## Point defects in crystals that contain mercury: outward shift of the neighbours, gap between filled and empty levels and defect formation energy

For 7 point defects in crystals that contain mercury I calculated the outward shift of the neighbours, gap between filled and empty levels and defect formation energy with PBEsol, running the calculations in the unnamed plane-wave code. The table lists the results.

| crystal | crystal structure | defect | mean outward shift of neighbours (Å) | gap between filled and empty levels (eV) | defect formation energy (eV) |
|---|---|---|---|---|---|
| MgZnHgTe3 | P3m1 | Hg-on-Zn antisite, cell of 24 atoms | 0.13 | 0.26 | 0.41 |
| Cd4HgTe4Se | Imm2 | Hg-on-Cd antisite (next to 4 Te), cell of 30 atoms | 0.01 | 0.09 | 0.49 |
| ZnCd2Hg3Te3S3 | Cm | Te-on-Hg antisite (site 2 of 2), cell of 36 atoms | 0.10 | 0.00 | 1.77 |
| GaCuHg2Se4 | I-42m | Se vacancy, cell of 31 atoms | -0.28 | 0.12 | 2.06 |
| CdHgS2 | R3m | Cd vacancy, cell of 27 atoms | -0.14 | 0.00 | 3.63 |
| Zn3Hg2SeS4 | R3m | Se-on-S antisite (next to 1 Hg and 3 Zn), cell of 30 atoms | 0.09 | 0.30 | 0.14 |
| ZnHg2Te3 | C2 | Hg-on-Zn antisite, −2% biaxial strain in the (100) plane, cell of 24 atoms | 0.12 | 0.30 | 0.37 |

Averaged over the 3 crystals that contain cadmium, the gap between filled and empty levels is 0.03 eV. For the rest it is 0.24 eV. I see a tendency for crystals with a higher defect formation energy to have a smaller gap between filled and empty levels, with some exceptions. Compare the Se vacancy in GaCuHg2Se4 with the Hg-on-Cd antisite in Cd4HgTe4Se. With 2.06 eV against 0.49 eV, the Se vacancy in GaCuHg2Se4 has a higher defect formation energy, yet its gap between filled and empty levels of 0.12 eV is larger than the 0.09 eV of the Hg-on-Cd antisite in Cd4HgTe4Se.